# Calculated density of states near the Fermi level, volume per atom, density and formation energy of crystals that contain zirconium

Listed here are the density of states near the Fermi level, volume per atom, density and formation energy of 9 crystals that contain zirconium, as obtained from LDA calculations run in GPAW 26.7.0.

```
crystal	DOS within 0.2 eV of the Fermi level (states/eV per atom)	volume per atom (Å³)	density (g/cm³)	formation energy (eV/atom)
ZrN (rock salt)	0.3	11.5	7.6	-2.20
ZrHf3N4 (P4/mmm)	0.3	11.2	12.6	-2.16
ZrPt (Cmcm)	0.4	18.2	13.0	-1.10
ZrNi2Si2 (I4/mmm)	0.6	13.1	6.7	-0.91
Zr2TaWSi4 (Pm)	0.6	15.5	8.8	-0.59
ZrTa3Si4 (Pmm2)	0.4	15.8	9.8	-0.36
Zr3Ti3Hg2 (R32)	0.7	18.4	9.3	-0.25
ZrCu (Cmcm)	0.9	16.4	7.8	-0.16
Mg3Zr3Tl2 (Amm2)	0.8	20.8	7.5	-0.11
```

Of the crystals in the table, Mg3Zr3Tl2 has the largest volume per atom (20.8 Å³) and ZrHf3N4 the smallest (11.2 Å³). If one sorts the crystals by formation energy, the volume per atom mostly increases along with it: a higher formation energy tends to come with a larger volume per atom. One exception is Zr2TaWSi4. Its formation energy is higher than that of ZrPt (−0.59 eV/atom against −1.10 eV/atom), and still its volume per atom, at 15.5 Å³, is smaller than that of ZrPt, at 18.2 Å³.